We worked through 6 crystals of space group P4mm that contain silicon in GPAW, computing the density of states near the Fermi level and lattice parameter a of each with LDA, and the results went into the table below.

| crystal | DOS within 0.2 eV of the Fermi level (states/eV per atom) | a (Å) |
|---|---|---|
| WMoSi3Ge | 0.10 | 3.2056 |
| WMoSi2Ge2 | 0.15 | 3.2309 |
| TaWSi2Ge2 | 0.24 | 3.2592 |
| TaMoSi3Ge | 0.24 | 3.2317 |
| RuMoSi3Ge | 0.46 | 3.2115 |
| TaCoNiSi | 0.67 | 2.8114 |

Here density of states near the Fermi level did not follow lattice parameter a in either direction in any clear way. Of all the crystals, TaWSi2Ge2 had the largest lattice parameter a, 3.2592 Å, and TaCoNiSi had the smallest lattice parameter a, 2.8114 Å.